Listed here are 17 crystals of four elements with their bulk modulus and Debye temperature. The values were calculated with SevenNet-l3i5, using SevenNet 0.13.0.

```
crystal	structure	bulk modulus (GPa)	elastic Debye temperature (K)
NbW4MoC6	Cm	342.1	547.4
CrCoNi2B4	Pm	260.7	587.4
Mn8Ru4Si3Ge	P-43m	219.1	327.0
MnFeCo3Ni3	P-4m2	196.0	472.0
MgZnAl4O8	Cm	185.3	643.5
LuAl4In3O12	R3	163.5	568.0
YScTa2O8	C2	150.1	417.8
Al4CoNiAg2	I4mm	138.2	250.4
Sr2ZrSnO6	Pmm2	134.2	462.5
Co2WTeO8	P2	132.2	412.0
Zr3Hf3AlPb	R-3	100.7	184.4
SrGa2Ge2O8	P-3	78.7	360.7
Mg3Si2GeP6	C2	66.6	365.5
Ga2In4As5P	Cm	53.0	249.0
Ge3SnTe2Se2	Pm	30.5	141.2
Sr6GaBiO2	P4/mmm	28.6	205.7
Cs4NbAlBr12	R-3m	7.1	87.9
```

As a rule, though not without exceptions, the crystals whose Debye temperature is higher also have the higher bulk modulus. One exception is Sr2ZrSnO6: its Debye temperature of 462.5 K is higher than the 327.0 K of Mn8Ru4Si3Ge, but its bulk modulus, 134.2 GPa, is lower than that of Mn8Ru4Si3Ge, 219.1 GPa. A further exception is found in MgZnAl4O8 and NbW4MoC6. Although the Debye temperature of MgZnAl4O8 is higher, at 643.5 K compared with 547.4 K, its bulk modulus (185.3 GPa) is lower than that of NbW4MoC6 (342.1 GPa). The Debye temperature ranges from 87.9 K for Cs4NbAlBr12 to 643.5 K for MgZnAl4O8. It should be borne in mind that calculations of this sort cannot establish whether all of these crystals can be made. Some exist only on paper.